Here we have 9 films that contain phosphorus. For each one the table gives the electron affinity, ionisation energy and band gap. These are calculated values, from RPBE runs in SIESTA. A note on structures. These were relaxed with PBEsol before the calculations here.

| crystal | crystal structure | film | electron affinity (eV) | ionisation energy (eV) | band gap (eV) |
|---|---|---|---|---|---|
| AlIn3P4(11-20) | P3m1 | 8.1 Å | 3.4 | 5.28 | 1.9 |
| Al5AsP2N2(11-20) | R3m | 3.6 Å | 3.4 | 5.25 | 1.8 |
| Al3As2P(100) | I-4m2 | 4.0 Å | 3.4 | 5.44 | 2.0 |
| ScPO4(110) | I4_1/amd | 4.7 Å | 3.5 | 7.62 | 4.1 |
| Ga3As2P(10-10) | P6_3mc | 6.8 Å | 3.5 | 4.79 | 1.3 |
| AgPS3(010) | C2/m | 13.5 Å | 3.7 | 5.12 | 1.5 |
| AlInSbP(11-20) | R3m | 8.4 Å | 3.7 | 4.69 | 1.0 |
| AlIn2AsP2(11-20) | P3m1 | 8.2 Å | 3.8 | 5.10 | 1.4 |
| In4AsP2N(11-20) | R3m | 8.1 Å | 4.1 | 5.03 | 0.9 |

Which crystal has the highest ionisation energy? It is ScPO4(110), at 7.62 eV. The lowest belongs to AlInSbP(11-20), at 4.69 eV. The ionisation energy and the band gap tend to rise together in this table. A crystal with a higher ionisation energy will most often have a larger band gap. A few may break the pattern. Not every pair follows the trend. For In4AsP2N(11-20) the ionisation energy is 5.03 eV and the band gap is 0.9 eV. For Ga3As2P(10-10) they are 4.79 eV and 1.3 eV. So In4AsP2N(11-20) has the higher ionisation energy, but its band gap is smaller.